We calculate the estimated Vickers hardness, elastic constant C13 and elastic constant C11 of 11 crystals that contain gallium. We use MACE-MPA-0 and run the calculations in MACE 0.3.16. The table below shows the results.

```
crystal       structure  estimated Vickers hardness (GPa)  C13 (GPa)  C11 (GPa)
Al2Ga3As2N3         R3m                              4.73       77.4        126
AlGa4As4P         I-4m2                              5.57       56.3        131
Al2Ga3InP3N3       P31m                              6.90       54.5        147
GaAl3As4           P3m1                              5.08       47.2        128
GaInP2             P3m1                              4.79       38.9        112
Ga2In5As7           R3m                              3.31       31.2         88
GaInAs2             R3m                              3.46       30.6         89
GaAlSb2            P3m1                              3.88       27.5         87
AlGa3Sb3As          R3m                              3.90       27.0         91
GaInSbAs            R3m                              3.36       26.1         84
Ga3In2Sb5           R3m                              3.24       25.6         79
```

Al2Ga3As2N3 has the highest elastic constant C13 in the table, at 77.4 GPa. Ga3In2Sb5 has the lowest, at 25.6 GPa. The elastic constant C13 and the elastic constant C11 tend to rise together. A higher elastic constant C13 usually goes with a higher elastic constant C11. Al2Ga3InP3N3 has an elastic constant C13 of 54.5 GPa and an elastic constant C11 of 147 GPa. Al2Ga3As2N3 has a higher elastic constant C13, 77.4 GPa. Its elastic constant C11, 126 GPa, is nonetheless lower. This pair goes against the trend. We see the same break with Ga2In5As7 and AlGa3Sb3As. For Ga2In5As7, the elastic constant C13 is 31.2 GPa and the elastic constant C11 is 88 GPa. For AlGa3Sb3As, the elastic constant C13 is 27.0 GPa and the elastic constant C11 is 91 GPa. So Ga2In5As7 has the higher elastic constant C13, yet its elastic constant C11 is lower.